### Crystals that contain cadmium, with effective electron mass, mean nearest-neighbour distance, band gap and density

Here are 12 crystals that contain cadmium. The effective electron mass, mean nearest-neighbour distance, band gap and density in each row come from r2SCAN calculations run in VASP 6.6.1.

| crystal | structure | electron mass (mₑ) | mean nearest-neighbour distance (Å) | band gap (eV) | density (g/cm³) |
|---|---|---|---|---|---|
| CdSi2SnO7 | C2 | 0.38 | 1.716 | 3.540 | 5.032 |
| Na2CdSe2O6 | R-3m | 0.68 | 1.890 | 4.335 | 4.253 |
| CdAl2O4 | spinel | 0.33 | 1.965 | 3.405 | 5.190 |
| TiCdN2 | P3m1 | 0.29 | 2.095 | 0.944 | 6.421 |
| Al2CdS4 | I-4 | 0.29 | 2.297 | 3.385 | 3.080 |
| MgCd2HgS4 | Cm | 0.17 | 2.502 | 1.519 | 4.820 |
| Mg2CdSe2S | Imm2 | 0.21 | 2.504 | 2.634 | 3.760 |
| MgCd2HgTe2S2 | Cm | 0.13 | 2.629 | 0.479 | 5.387 |
| Cd6TeSe4S | Cm | 0.10 | 2.634 | 0.856 | 5.430 |
| Mg2Zn3Cd2HgTe8 | Cm | 0.12 | 2.706 | 1.365 | 5.437 |
| Cd4HgTe5 | Imm2 | 0.07 | 2.840 | 0.762 | 6.057 |
| CsCdP | P4/nmm | 0.27 | 3.016 | 0.685 | 5.085 |

- Crystals with a larger mean nearest-neighbour distance mostly have a smaller band gap.
- Compare Mg2CdSe2S and TiCdN2. The mean nearest-neighbour distance of Mg2CdSe2S is larger, 2.504 Å against 2.095 Å, but its band gap is larger: 2.634 eV against 0.944 eV.
- The band gap ranges from 0.479 eV for MgCd2HgTe2S2 up to 4.335 eV for Na2CdSe2O6.